## Band gap, electron affinity and mean nearest-neighbour distance for a set of films with (10-10) faces that contain sulfur

Consider 11 films with (10-10) faces that contain sulfur. For each of them, band gap, electron affinity and mean nearest-neighbour distance were calculated with r2SCAN, using VASP, and the results are collected in the table.

```
crystal            crystal structure    film  band gap (eV)  electron affinity (eV)  mean nearest-neighbour distance (Å)
BeS(10-10)                  wurtzite  17.7 Å           4.00                    2.63                               2.0735
ZnS(10-10)                  wurtzite   6.6 Å           2.90                    3.30                               2.2500
MgZn3Cd2S6(10-10)               P31m  17.6 Å           2.64                    3.73                               2.3570
MgS(10-10)                  wurtzite  13.9 Å           3.87                    2.72                               2.3990
Mg3Se2S(10-10)                 P-3m1   6.6 Å           1.23                    3.19                               2.4338
Zr2HfS6(10-10)                 P-3m1   8.1 Å           1.57                    5.18                               2.4432
ZnPbSeS(10-10)                P6_3mc   6.8 Å           2.30                    3.29                               2.4935
HgS(10-10)                  wurtzite  14.4 Å           0.54                    5.20                               2.5170
Cd2SeS(10-10)                 P6_3mc  11.0 Å           1.24                    4.59                               2.5229
MgPb3S4(10-10)                  R-3m   3.5 Å           0.46                    4.02                               2.5602
CdS(10-10)                 NiAs type   9.9 Å           1.07                    4.90                               2.6893
```

Next, set band gap against electron affinity. On the whole, the crystals with a larger band gap are those with a smaller electron affinity. Compare MgZn3Cd2S6(10-10) with Mg3Se2S(10-10). With 2.64 eV against 1.23 eV, MgZn3Cd2S6(10-10) has the larger band gap, and still its electron affinity is larger: 3.73 eV against 3.19 eV.